## Lattice thermal conductivity at 300 K and mean nearest-neighbour distance of crystals of space group P3m1 from calculation

The table lists the lattice thermal conductivity at 300 K and mean nearest-neighbour distance of 7 crystals of space group P3m1, calculated with PBEsol in the unnamed plane-wave code.

| crystal | lattice thermal conductivity at 300 K (W/(m K)) | mean nearest-neighbour distance (Å) |
|---|---|---|
| Ga5InN6 | 89.43 | 1.96 |
| Al2GaInN4 | 83.12 | 1.93 |
| Si5Ge | 59.22 | 2.36 |
| AlGaSbP | 25.76 | 2.44 |
| Ga4In2Sb3As3 | 13.23 | 2.54 |
| AlGaIn4As6 | 12.35 | 2.55 |
| AlIn3Sb4 | 8.47 | 2.76 |

The largest mean nearest-neighbour distance belongs to AlIn3Sb4 (2.76 Å). The smallest belongs to Al2GaInN4 (1.93 Å). The mean nearest-neighbour distance and the lattice thermal conductivity at 300 K tend to run in opposite directions: a larger mean nearest-neighbour distance usually comes with a lower lattice thermal conductivity at 300 K. The tendency fails for Ga5InN6 and Al2GaInN4. Although Ga5InN6 has the larger mean nearest-neighbour distance, 1.96 Å against 1.93 Å, its lattice thermal conductivity at 300 K of 89.43 W/(m K) is higher than the 83.12 W/(m K) of Al2GaInN4.